In what follows, 9 films with (11-20) faces are compared by their ionisation energy, band gap and electron affinity, all calculated with HISS in the unnamed code. Prior to the calculations, PBEsol was used to relax the crystal structures.

```
crystal           crystal structure                     film  ionisation energy (eV)  band gap (eV)  electron affinity (eV)
LaGdO3(11-20)                     –   7 Å, La at the surface                     5.0          4.153                    0.81
Gd2O3(11-20)                      –   7 Å, Gd at the surface                     5.5          4.288                    1.17
GdScO3(11-20)                     –   7 Å, Sc at the surface                     6.5          4.815                    1.69
GeSn4Te5(11-20)                R-3m                    8.8 Å                     4.7          0.815                    3.89
Ag6TeO6(11-20)                  R-3                   10.3 Å                     6.1          1.991                    4.10
GdGaO3(11-20)                     –   7 Å, Ga at the surface                     8.1          3.908                    4.15
PbTe(11-20)                       –  11 Å, Pb at the surface                     4.5          0.235                    4.30
Ge2Pb3Te5(11-20)                  –  11 Å, Ge at the surface                     4.9          0.440                    4.49
Hg2Pb3Te5(11-20)                  –  11 Å, Hg at the surface                     5.3          0.764                    4.52
```

The band gap ranges from 0.235 eV for PbTe(11-20) to 4.815 eV for GdScO3(11-20). Crystals with a larger electron affinity mostly have a smaller band gap. One exception is GdScO3(11-20): its electron affinity is larger than that of LaGdO3(11-20) (1.69 eV against 0.81 eV), yet its band gap, 4.815 eV, is larger than that of LaGdO3(11-20), 4.153 eV. Despite almost equal electron affinities, 4.10 eV for Ag6TeO6(11-20) and 4.15 eV for GdGaO3(11-20), the two differ clearly in band gap: 1.991 eV against 3.908 eV. Among the 5 crystals that contain tellurium, the mean band gap is 0.849 eV, compared with 4.291 eV for the remaining ones.